Table of density of states near the Fermi level and work function for films with (110) faces

This memo covers 6 films with (110) faces. For each one the table gives the density of states near the Fermi level and work function, calculated with PBEsol in Quantum ESPRESSO 7.5. All structures used here had already been relaxed with LDA.

| crystal | crystal structure | film | DOS within 0.2 eV of the Fermi level (states/eV per atom) | work function (eV) |
|---|---|---|---|---|
| TiRu(110) | – | 9 Å, Ru at the surface | 0.7 | 4.7 |
| Ti2IrRu(110) | – | 9 Å, Ir at the surface | 0.5 | 4.6 |
| VN(110) | zinc blende | 10.8 Å | 0.8 | 4.5 |
| Al2CuAg(110) | – | 8 Å, Ag at the surface | 0.4 | 4.4 |
| Hf2Cu(110) | I4/mmm | 11.0 Å | 0.9 | 4.1 |
| LaMgSi(110) | I4_1md | 7.7 Å | 0.7 | 3.4 |

Of all entries, Hf2Cu(110) shows the highest density of states near the Fermi level (0.9 states/eV per atom), while Al2CuAg(110) shows the lowest density of states near the Fermi level (0.4 states/eV per atom). There is no consistent pattern linking density of states near the Fermi level to work function among these entries.